# Computed density and mean nearest-neighbour distance for crystals of three elements

We calculated the density and mean nearest-neighbour distance of 12 crystals of three elements with rSCAN, using VASP 6.6.1, and collected the results in this table. Unlike the other columns, the mean atomic mass is simply worked out from each formula.

| crystal | structure | mean atomic mass (u) | density (g/cm³) | mean nearest-neighbour distance (Å) |
|---|---|---|---|---|
| TlSbTe2 | R-3m | 145.3 | 7.04 | 3.18 |
| CdPbSe2 | P3m1 | 119.4 | 5.87 | 2.73 |
| In4As3P | Amm2 | 89.4 | 5.35 | 2.60 |
| Ga2SbAs | R3m | 84.0 | 5.40 | 2.51 |
| Zr3ZnCu2 | Fd-3m | 77.7 | 7.44 | 2.71 |
| Be4TeSe3 | P-43m | 50.1 | 4.50 | 2.28 |
| Co7NiSi8 | R3 | 43.5 | 6.81 | 2.30 |
| TiNbN2 | Pmm2 | 42.2 | 6.82 | 2.17 |
| WSi3C4 | P3m1 | 39.5 | 6.01 | 1.90 |
| HfSi3O8 | Cmmm | 32.6 | 6.09 | 1.81 |
| B2AsP | R3m | 31.9 | 4.19 | 1.99 |
| MgBe2P2 | P-3m1 | 20.9 | 2.44 | 2.30 |

TlSbTe2 comes out on top for mean nearest-neighbour distance with 3.18 Å, while HfSi3O8 sits at the bottom with 1.81 Å. There is a general tendency here: the mean nearest-neighbour distance is mostly larger where the mean atomic mass is higher. WSi3C4 and MgBe2P2 go against the trend. With 39.5 u against 20.9 u, WSi3C4 has the higher mean atomic mass, yet its mean nearest-neighbour distance of 1.90 Å is smaller than the 2.30 Å of MgBe2P2.